### Table of mean nearest-neighbour distance and surface energy for films that contain silicon

Below you find the mean nearest-neighbour distance and surface energy for 16 films that contain silicon. The numbers are calculated values. We used SevenNet-l3i5 in SevenNet 0.13.0.

| crystal | crystal structure | film | mean nearest-neighbour distance (Å) | surface energy (J/m²) |
|---|---|---|---|---|
| NiSi(100) | Pnma | 10.2 Å | 2.295 | 1.911 |
| RuSi(001) | P2_13 | 7.1 Å | 2.430 | 1.800 |
| Pt2SiGe(100) | Pmma | 7.4 Å | 2.492 | 0.666 |
| CrSi2(0001) | P6_222 | 12.6 Å | 2.451 | 1.415 |
| Zr2Si(101) | I4/mcm | 8.2 Å | 2.702 | 1.703 |
| Ni6SiSe2(100) | I4mm | 3.5 Å | 2.315 | 1.101 |
| IrSi(001) | Pnma | 6.3 Å | 2.373 | 1.365 |
| HfPtSi(010) | Pnma | 5.8 Å | 2.524 | 1.793 |
| Si3GeC2(100) | Imm2 | 9.4 Å | 1.961 | 1.041 |
| TaSiC2(11-20) | R3m | 6.4 Å | 1.898 | 1.817 |
| CoNiSi4(10-10) | R-3m | 6.5 Å | 2.275 | 1.556 |
| TiSiO4(100) | Cmmm | 12.5 Å | 1.794 | 0.607 |
| Si2N2O(010) | Cmc2_1 | 8.3 Å | 1.652 | 2.082 |
| MoSiGe(110) | I4mm | 9.2 Å | 2.579 | 1.341 |
| SiGeN2O(100) | P2_1 | 9.5 Å | 1.690 | 1.666 |
| HfSiO4(110) | I4_1/amd | 4.7 Å | 1.735 | 1.242 |

Knowing the surface energy of a crystal in this table does not tell you much about its mean nearest-neighbour distance.